Formation energy and volume per atom for a set of crystals of space group Pmm2

The unnamed code was used to compute the formation energy and volume per atom of 17 crystals of space group Pmm2 with r2SCAN. The table collects the results. Unlike the other values, the mean atomic mass is fixed by the formula alone.

| crystal | formation energy (eV/atom) | mean atomic mass (u) | volume per atom (Å³) |
|---|---|---|---|
| Mg2TiSnO6 | -2.4484 | 31 | 13.140 |
| TaAlPb2O6 | -2.4213 | 72 | 12.250 |
| ZrTiGe2O6 | -2.3453 | 38 | 13.327 |
| HfSi3Ge2Sn2O16 | -2.3305 | 38 | 9.837 |
| MnCd3S4 | -0.9016 | 65 | 24.377 |
| NaLiSb2Se4 | -0.6927 | 74 | 24.798 |
| Hf2Ti5NbSi8 | -0.4848 | 57 | 15.596 |
| Ba10Al10InBi | -0.4426 | 89 | 32.851 |
| In2SbAs | -0.2944 | 107 | 31.785 |
| ZnCd2Pd | -0.2299 | 99 | 17.250 |
| GaIn3Sb4 | -0.2285 | 113 | 33.548 |
| TiWC2 | -0.1784 | 64 | 10.612 |
| WMoSiN | -0.1211 | 80 | 12.767 |
| InAu3 | -0.1140 | 176 | 18.712 |
| In4Ni6AuPd | -0.0621 | 93 | 16.362 |
| RhRu11 | -0.0047 | 101 | 13.505 |
| GaAg6Sb | 0.0381 | 105 | 18.230 |

The formation energy ranges from -2.4484 eV/atom for Mg2TiSnO6 up to 0.0381 eV/atom for GaAg6Sb. As a rule, the mean atomic mass goes up with the formation energy. It is a tendency, not a law.

The tendency does not hold for TiWC2 and Ba10Al10InBi. With -0.1784 eV/atom against -0.4426 eV/atom, TiWC2 has the higher formation energy, but with 64 u against 89 u, its mean atomic mass is lower. The 4 crystals that contain oxygen have a mean formation energy of -2.3864 eV/atom. The others average -0.2859 eV/atom.